I ran 12 crystals of space group Pmc2_1 through UPET at the PET-OMat-S level. The table gives their volume per atom, shear modulus, bulk modulus and formation energy.

| crystal | volume per atom (Å³) | shear modulus (GPa) | bulk modulus (GPa) | formation energy (eV/atom) |
|---|---|---|---|---|
| ZrPdSi2 | 16.48 | 46.7 | 130.44 | −0.5645 |
| NiRuGe2 | 14.34 | 73.8 | 157.66 | −0.2621 |
| HfTiB2 | 11.85 | 159.2 | 192.27 | −0.7671 |
| CoCuSiGe | 13.39 | 49.2 | 133.66 | −0.1155 |
| CoNiB2 | 7.88 | 119.3 | 278.69 | −0.3043 |
| ZrAsP | 18.10 | 73.7 | 115.60 | −0.8839 |
| CoAuSi2 | 14.23 | 50.2 | 137.43 | −0.2195 |
| CoAgGe2 | 16.00 | 33.3 | 93.03 | 0.0006 |
| Fe2CoNiB4 | 7.90 | 144.1 | 269.58 | −0.3375 |
| CoAgSiGe | 15.21 | 31.3 | 102.19 | −0.0587 |
| TiVCo2Si2 | 12.52 | 96.9 | 188.67 | −0.7063 |
| CoNiSiGe | 12.69 | 69.5 | 161.02 | −0.3716 |

Of all these crystals, HfTiB2 has the highest shear modulus and CoAgSiGe the lowest. The values are 159.2 GPa and 31.3 GPa. There is a rough trend. A higher shear modulus mostly comes with a higher bulk modulus. The trend breaks for HfTiB2 and CoNiB2. Their shear moduli are 159.2 GPa and 119.3 GPa, their bulk moduli 192.27 GPa and 278.69 GPa. So HfTiB2 has the higher shear modulus but a lower bulk modulus. There is a further exception in ZrAsP and CoCuSiGe. ZrAsP has the higher shear modulus (73.7 GPa against 49.2 GPa), but its bulk modulus of 115.60 GPa is lower than the 133.66 GPa of CoCuSiGe. The mean shear modulus is 140.9 GPa for the 3 crystals that contain boron. For all others it is 58.3 GPa. Calculations like these cannot show that every crystal here can be made. Some of them are only known on paper.